## Elastic constant C11, transverse speed of sound, bulk modulus and lattice parameter a of crystals of the CsCl type

For each of 15 crystals of the CsCl type, we calculated the elastic constant C11, transverse speed of sound, bulk modulus and lattice parameter a with PET-OMat-S, using UPET 0.3.1.

```
crystal	C11 (GPa)	transverse speed of sound (km/s)	bulk modulus (GPa)	a (Å)
NiB	316	2.50	276.55	2.51
VRu	285	2.72	226.71	3.01
MnFe	275	3.12	220.75	2.81
AlCo	260	4.07	176.07	2.85
FeSn	242	2.08	141.75	3.14
BePd	225	2.68	170.88	2.83
TiCo	221	3.05	146.03	2.98
AlFe	214	3.67	166.24	2.88
FeRh	207	2.26	188.92	3.00
GaCo	205	2.56	171.05	2.88
HfZn	138	1.93	114.39	3.30
ErZn	91	1.94	59.80	3.54
LiPb	66	1.55	33.48	3.57
LaCd	43	1.21	41.82	3.94
LaMg	38	1.85	32.48	3.97
```

Crystals with a higher elastic constant C11 tend to have a higher bulk modulus as well, though not without exceptions. FeSn goes against the trend when set beside FeRh. Its elastic constant C11 is higher, 242 GPa against 207 GPa, while its bulk modulus is lower, 141.75 GPa against 188.92 GPa.

Likewise, TiCo has a higher elastic constant C11 than GaCo (221 GPa and 205 GPa), and yet the bulk modulus is lower for TiCo, with 146.03 GPa as opposed to 171.05 GPa for GaCo. NiB has the highest bulk modulus in the set, at 276.55 GPa, while the lowest bulk modulus belongs to LaMg, at 32.48 GPa.